Calculated formation energy and mean nearest-neighbour distance of crystals of space group P3m1

For 9 crystals of space group P3m1, the formation energy and mean nearest-neighbour distance were calculated with r2SCAN+D3(BJ), using VASP, and the results are collected in the following table. Unlike the other quantities, the mean atomic mass is not calculated but derived from the chemical formula.

\begin{tabular}{lrrr}
\hline
crystal & mean atomic mass (u) & formation energy (eV/atom) & mean nearest-neighbour distance (Å) \\
\hline
Y2Bi2NCl & 107.5 & -0.9079 & 2.8245 \\
Y2Bi2AsCl & 117.7 & -0.8334 & 2.9599 \\
Y2Bi2SbCl & 125.5 & -0.6893 & 3.0263 \\
B2PN & 16.7 & -0.0245 & 1.6835 \\
Y2Bi2PCl & 110.4 & -0.8623 & 2.9222 \\
Ga3SbP2 & 65.5 & -0.3317 & 2.3904 \\
Ga7InTe3Se5 & 86.3 & -0.5342 & 2.5124 \\
GaInSe2 & 85.6 & -0.6482 & 2.5469 \\
HfTeSe & 128.4 & -1.2673 & 2.7344 \\
\hline
\end{tabular}

- Of the crystals listed, B2PN has the highest formation energy, at -0.0245 eV/atom, and HfTeSe the lowest formation energy, at -1.2673 eV/atom.
- The table shows a broad inverse tendency: where the formation energy is higher, the mean atomic mass is usually lower.
- Y2Bi2SbCl departs from this trend. Its formation energy is higher than that of Y2Bi2NCl (-0.6893 eV/atom against -0.9079 eV/atom), yet its mean atomic mass is higher (125.5 u against 107.5 u).